Here we compare 13 crystals that contain sodium by their density, band gap and maximum atomic spin moment. Every value comes from an LDA calculation in CP2K 2026.2.

```
crystal,structure,density (g/cm³),band gap (eV),max. spin moment of an atom (μB)
NaVSe2,R-3m,4.898,0.00,2.248
NaTiSe2,R-3m,4.855,0.00,0.000
NaTiSeS,Pmm2,3.045,0.00,1.043
NaVAgF6,F-43m,3.517,0.00,1.021
NaNiO2,C2/m,5.086,0.00,0.687
Na2Mn2CS,P4mm,3.222,0.00,1.127
NaMnAs,P4/nmm,4.648,0.25,3.664
Na4CuO3,Cc,3.141,0.41,0.451
NaY2FeO6,R-3,5.335,0.76,2.430
NaLa2FeO6,R-3,6.438,0.76,2.423
Na2MnF4,I4/mmm,3.112,0.80,4.727
NaSc2FeO6,R-3,4.023,0.91,2.394
NaCrO2,R-3m,4.586,1.05,3.002
```

Where the maximum atomic spin moment is larger, the band gap tends to be larger too. The trend does not hold for NaVSe2 and Na4CuO3. The maximum atomic spin moment of NaVSe2 (2.248 μB) exceeds that of Na4CuO3 (0.451 μB), while the band gap of NaVSe2 (0.00 eV) is smaller than the 0.41 eV of Na4CuO3. The series NaSc2FeO6 2.394 μB, NaY2FeO6 2.430 μB, NaLa2FeO6 2.423 μB shows no steady trend in the maximum atomic spin moment down the group. Calculations with LDA usually give slightly smaller volumes than measurement, and correspondingly slightly higher densities.